What follows are calculated effective electron mass, effective hole mass and band gap for 6 crystals of three elements. I did the calculations in PySCF 2.15.1 at the PBEsol+D3(BJ) level. Before these calculations I had relaxed the crystal structures with PBE+D3(BJ).

| crystal | structure | electron mass (mₑ) | hole mass (mₑ) | band gap (eV) |
|---|---|---|---|---|
| BiSbI6 | R3 | 0.46 | 1.232 | 2.1 |
| CdHgBr4 | C2/m | 0.27 | 0.927 | 1.7 |
| Al4SeS3 | P3m1 | 0.50 | 0.527 | 1.1 |
| As4Se3S3 | Cm | 0.26 | 0.345 | 0.7 |
| SnSeS | P3m1 | 0.30 | 0.634 | 0.6 |
| In4SeS3 | P3m1 | 0.10 | 0.177 | 0.5 |

BiSbI6 comes out on top in band gap at 2.1 eV, while In4SeS3 sits at the bottom with 0.5 eV. Where the band gap is larger, the effective hole mass is mostly larger as well. I'd point out Al4SeS3 and SnSeS as a counterexample. Al4SeS3 has a band gap of 1.1 eV and SnSeS one of 0.6 eV, while their effective hole masses are 0.527 mₑ and 0.634 mₑ, so the effective hole mass of Al4SeS3 is smaller.

I would expect the measured band gaps to be larger, since PBEsol+D3(BJ) usually underestimates them.